Here we have calculated the minimum direct gaps for 14 crystals that contain silicon, using PBEsol as the method and FLEUR as the program, and collected the results in a table. It is important to know that the atomic positions and cell shapes came from an earlier relaxation with PBE. The mean atomic mass is listed only for comparison, since it can be found from the formula without any calculation.

| crystal | structure | mean atomic mass (u) | minimum direct gap (eV) |
|---|---|---|---|
| K2SiF6 | Fm-3m | 24 | 7.135 |
| SiC | wurtzite | 20 | 3.830 |
| SiC7 | P-43m | 14 | 2.760 |
| SiGeO4 | P2_1/c | 27 | 2.754 |
| SiSnC2 | P6_3mc | 43 | 2.227 |
| ZnIn2SiO6 | R-3 | 42 | 1.544 |
| TiSi3C4 | P3m1 | 23 | 1.319 |
| SiGe2SnO8 | Pmmm | 35 | 1.312 |
| Si3PbC4 | P3m1 | 42 | 1.050 |
| ZnSiAs2 | I-42d | 61 | 0.810 |
| SiPbC2 | P6_3mc | 65 | 0.728 |
| SiGe | Pmma | 50 | 0.511 |
| RuSi | P2_13 | 65 | 0.320 |
| Si5Ge6Sn | P-4m2 | 58 | 0.260 |

In most cases, the crystal with the higher mean atomic mass of a pair is also the one whose minimum direct gap is smaller, so one property tends to fall as the other rises. An exception can be found in SiSnC2 and SiGe2SnO8. With 43 u, SiSnC2 has a higher mean atomic mass than SiGe2SnO8 with 35 u, yet its minimum direct gap (2.227 eV) is larger than the minimum direct gap of SiGe2SnO8 (1.312 eV). We see the same kind of exception when we compare SiPbC2 with Si5Ge6Sn. The mean atomic mass of SiPbC2 is higher, 65 u rather than 58 u, but its minimum direct gap is larger, with 0.728 eV for SiPbC2 and 0.260 eV for Si5Ge6Sn. Of all the crystals listed, K2SiF6 has the largest minimum direct gap (7.135 eV) and Si5Ge6Sn the smallest (0.260 eV).